Calculated change in volume per atom and distance to the site's neighbours in point defects in crystals that contain carbon

Calculations with PBE in GPAW 26.7.0 gave change in volume per atom and distance to the site's neighbours for 14 point defects in crystals that contain carbon. The table collects the results.

```
crystal  crystal structure                                                            defect  change in volume (%)  mean distance to neighbours (Å)
Ca3TeC               Pm-3m                                         I-doped, cell of 35 atoms                  0.53                           3.6377
Nb2GaC            P6_3/mmc                                                            25% Al                  0.06                           3.0040
Nb2AlC            P6_3/mmc                                                          12.5% Ga                 -0.02                           2.9905
Si7C                  Amm2                                        Sb-doped, cell of 32 atoms                  2.21                           2.6123
TiMoCS               P-6m2                                                             25% P                 -0.57                           2.5355
ZrHfC2                R-3m                                                           12.5% F                  0.77                           2.4418
Ti3AlC2           P6_3/mmc                                                             25% P                  6.53                           2.4394
TaSiC2                P3m1                                                            25% As                 16.11                           2.3807
HfSiC2                P3m1                                                           5.56% P                  3.02                           2.3734
TiSi5C6               P3m1                                                           5.56% B                  0.83                           2.0515
Si3C                 P-4m2                                                           8.33% P                 -0.09                           2.0390
Si4GeC3               Amm2                                                           8.33% B                  1.33                           2.0168
In2CS                  R3m                                        Zn-doped, cell of 28 atoms                 -2.22                           2.0121
SiC7                 P-42m  B-doped, −1% biaxial strain in the (001) plane, cell of 32 atoms                 -1.90                           1.6039
```

At 16.11 %, TaSiC2 with 25% As has the largest change in volume per atom in the table. At the other end stands Zn-doped In2CS, with -2.22 %. In this table the distance to the site's neighbours and the change in volume per atom show no clear relation. The distance to the site's neighbours hardly separates TaSiC2 with 25% As (2.3807 Å) from HfSiC2 with 5.56% P (2.3734 Å). The change in volume per atom does, at 16.11 % against 3.02 %.